## Crystals of space group P4_2/mnm that contain oxygen: mean nearest-neighbour distance and density

The table below lists mean nearest-neighbour distance and density for 15 crystals of space group P4_2/mnm that contain oxygen, calculated with CHGNet 0.3.0 in the chgnet package. The mean atomic mass needs no calculation, since it follows from the formula of each crystal.

```
crystal  mean atomic mass (u)  mean nearest-neighbour distance (Å)  density (g/cm³)
HfO2                    70.16                                2.097             9.16
CdO                     64.20                                2.194             6.02
CaTa2O6                 55.33                                2.034             7.12
MgTa2O6                 53.58                                2.009             7.57
SnO2                    50.24                                2.090             6.62
In2MoO6                 46.84                                1.994             6.06
MoO2                    42.65                                2.028             5.80
ZrO2                    41.07                                2.130             5.12
ZnO                     40.69                                1.968             5.23
Ga2MoO6                 36.82                                1.958             5.67
GeO2                    34.88                                1.899             5.95
Al2MoO6                 27.32                                1.923             4.55
TiO2                    26.62                                1.965             4.13
MgO                     20.15                                1.986             2.57
SiO2                    20.03                                1.779             4.14
```

There is a tendency for mean atomic mass and mean nearest-neighbour distance to go up together, with some exceptions. MgTa2O6 and ZrO2 go against this tendency. MgTa2O6 has the higher mean atomic mass (53.58 u against 41.07 u), yet its mean nearest-neighbour distance is smaller (2.009 Å against 2.130 Å).